I ran PBE calculations in VASP for 13 crystals of four elements, and the table collects the resulting density, mean nearest-neighbour distance and net spin moment per atom.

```
crystal      structure  density (g/cm³)  mean nearest-neighbour distance (Å)  net moment per atom (μB)
Cs4VBiCl12        R-3m            3.260                                 2.75                     0.000
NaYMn2O6         P-6m2            4.647                                 2.04                     0.598
TaVFe2O8          Amm2            5.040                                 1.82                     0.833
LaAl2FeO6       P4/mmm            5.497                                 2.00                     0.500
LaCrAsO         P4/nmm            6.280                                 2.42                     0.590
Mn3Zn2CdTe6       P312            6.481                                 2.89                     1.142
Sr2CuWO6          I4/m            6.700                                 2.09                     0.096
Mn3Fe3Sn2N2      P-4m2            8.280                                 2.12                     1.105
MnFe4Ni3Pd2       P4mm            8.817                                 2.56                     1.741
Zn2Fe3RuGe2       I4mm            8.820                                 2.50                     0.348
Ta2NbCrN4         P3m1            9.374                                 1.95                     0.154
V2NiPt3Si2          Pm           11.772                                 2.40                     0.079
MnGaPtOs           R3m           14.783                                 2.64                     0.000
```

For these crystals, knowing the net spin moment per atom does not help much in guessing the density. Among the crystals, 5 contain manganese. Their average net spin moment per atom is 0.917 μB, against 0.325 μB for the rest of the table.

Measured volumes are usually a little smaller than those from PBE, so its densities are usually slightly too low.